Below are the minimum direct gap, electron affinity and ionisation energy of 14 films with (100) faces. All values were calculated with RPBE using GPAW. The crystal structures were relaxed beforehand with PBE.

| crystal | crystal structure | film | minimum direct gap (eV) | electron affinity (eV) | ionisation energy (eV) |
|---|---|---|---|---|---|
| Cs3Na6B3Se2O7(100) | – | 9 Å, Se at the surface | 1.9 | 1.5 | 3.2 |
| Cs3Na6B3S2O7(100) | – | 9 Å, S at the surface | 1.9 | 1.5 | 3.2 |
| CsNa2BO3(100) | – | 9 Å, O at the surface | 1.8 | 2.1 | 3.8 |
| Al3AsP2(100) | Pmn2_1 | 5.9 Å | 0.6 | 5.0 | 5.4 |
| ZnSiN2(100) | Pna2_1 | 7.9 Å | 2.0 | 3.4 | 5.4 |
| Zn2CdS3(100) | I-4m2 | 7.9 Å | 2.1 | 3.8 | 5.9 |
| ZnSnO3(100) | C2/m | 6.3 Å | 0.7 | 5.3 | 6.1 |
| Ti2SO3(100) | – | 9 Å, S at the surface | 0.2 | 6.0 | 6.2 |
| SiGeN2O(100) | P2_1 | 9.7 Å | 3.0 | 3.8 | 6.6 |
| SiGeO4(100) | P2_1 | 8.8 Å | 1.5 | 5.2 | 6.7 |
| Ga2O3(100) | C2/m | 18.2 Å | 2.1 | 4.8 | 6.9 |
| TiO2(100) | – | 9 Å, O at the surface | 2.3 | 5.2 | 7.5 |
| GeSnO4(100) | Cmmm | 6.5 Å | 1.1 | 6.9 | 8.0 |
| TeO3(100) | Pnma | 13.2 Å | 0.4 | 8.0 | 8.3 |

The mean ionisation energy is 3.4 eV among the 3 crystals that contain boron and 6.6 eV among those that don't. As a rough rule here, the larger the electron affinity, the higher the ionisation energy. The trend does not hold for ZnSnO3(100) compared with Ga2O3(100). With 5.3 eV against 4.8 eV, ZnSnO3(100) has the larger electron affinity, but its ionisation energy of 6.1 eV is lower than that of Ga2O3(100), which is 6.9 eV.